**Values of band gap, mean nearest-neighbour distance and density across crystals of space group P-42m**

This table holds the band gap, mean nearest-neighbour distance and density for 11 crystals of space group P-42m. None of it is measured: the numbers were computed with r2SCAN, using GPAW. Keep in mind that the mean atomic mass is fixed by the formula and is not an output of the calculations.

```
crystal     mean atomic mass (u)  band gap (eV)  mean nearest-neighbour distance (Å)  density (g/cm³)
Ag2HgI4                   131.99           1.47                                2.854              5.6
Al2GaInSb4                 90.69           0.63                                2.689              4.9
Hg4Te2SeS                 146.07           0.00                                2.682              7.7
Cu2HgI4                   119.33           0.61                                2.662              5.8
In2CdSe4                   93.99           1.35                                2.615              5.4
Al4Bi2SbAs                 90.32           0.80                                2.596              5.2
Sc2CdSe4                   74.03           2.17                                2.585              4.1
Si2Ge5Sn                   67.25           0.16                                2.458              4.8
Al4SbAsP2                  45.82           0.95                                2.443              3.3
ZnCdHg2S4                  88.40           0.81                                2.427              6.1
ScAl2GaN4                  28.08           3.50                                1.941              4.0
```

The density and the mean atomic mass mostly rise together here, with a few crystals out of step. For ZnCdHg2S4 and In2CdSe4 the rule breaks down. The density is 6.1 g/cm³ for ZnCdHg2S4 and 5.4 g/cm³ for In2CdSe4, while the mean atomic mass is 88.40 u for ZnCdHg2S4 and 93.99 u for In2CdSe4, so the mean atomic mass of ZnCdHg2S4 is lower. For In2CdSe4 the atoms are heavier than for ZnCdHg2S4, yet In2CdSe4 is less dense. The reason is that they take up more room, 29.2 Å³ per atom compared with 24.2 Å³, and density is mean atomic mass over volume per atom. If we take only the 4 crystals that contain mercury, the density averages 6.3 g/cm³. Over the remaining crystals it averages 4.5 g/cm³. No crystal in the table has a density above that of Hg4Te2SeS (7.7 g/cm³) or below that of Al4SbAsP2 (3.3 g/cm³).